For 13 yttrium-doped crystals, the maximum gap near the Fermi level and substitution energy were calculated with r2SCAN, using VASP 6.6.1, and the results are collected in the following table.

| crystal | crystal structure | defect | max. gap near the Fermi level (eV) | substitution energy (eV) |
|---|---|---|---|---|
| Cu2ZnSnSe4 | I-42m | Y-doped, cell of 32 atoms | 0.278 | −2.98 |
| InCuSe2 | I-42d | Y-doped, cell of 32 atoms | 0.224 | −2.54 |
| MgSc2S4 | spinel | Y-doped, cell of 28 atoms | 2.020 | −0.38 |
| ScTaO4 | P2/c | Y-doped, cell of 24 atoms | 4.640 | −0.22 |
| MgZn2O3 | P3m1 | Y-doped, cell of 36 atoms | 1.400 | −0.19 |
| MgZnO2 | Cm | Y-doped, cell of 36 atoms | 2.573 | −0.15 |
| Sc2O3 | C2/m | Y-doped, cell of 45 atoms | 4.098 | −0.02 |
| CuScO2 | P6_3/mmc | Y-doped, cell of 32 atoms | 2.578 | 0.25 |
| Sc4C3 | I-43d | Y-doped, cell of 56 atoms | 0.589 | 0.71 |
| ThSnI6 | P-31c | Y-doped, cell of 32 atoms | 2.063 | 1.01 |
| BaF2 | fluorite | Y-doped, cell of 24 atoms | 6.628 | 1.56 |
| ZrHfGe2O8 | P422 | Y-doped, cell of 48 atoms | 4.141 | 2.12 |
| ZrHfO4 | I4_1/a | Y-doped, cell of 24 atoms | 4.667 | 2.47 |

Of the crystals listed, Y-doped ZrHfO4 has the highest substitution energy, 2.47 eV, and Y-doped Cu2ZnSnSe4 the lowest, −2.98 eV. On the whole, the crystals with the higher substitution energy are also those with the larger maximum gap near the Fermi level. An exception is Y-doped Sc4C3. Its substitution energy of 0.71 eV exceeds the −0.22 eV of Y-doped ScTaO4, but its maximum gap near the Fermi level, 0.589 eV, is smaller than that of Y-doped ScTaO4, 4.640 eV. The tendency is also not followed by Y-doped ThSnI6 and Y-doped Sc2O3. In this pair it is Y-doped ThSnI6 that has the higher substitution energy, at 1.01 eV compared with −0.02 eV for Y-doped Sc2O3. Its maximum gap near the Fermi level, however, is smaller, amounting to 2.063 eV as against 4.098 eV. Only neutral defects are treated, and the exchange of atoms is taken with respect to the pure elements.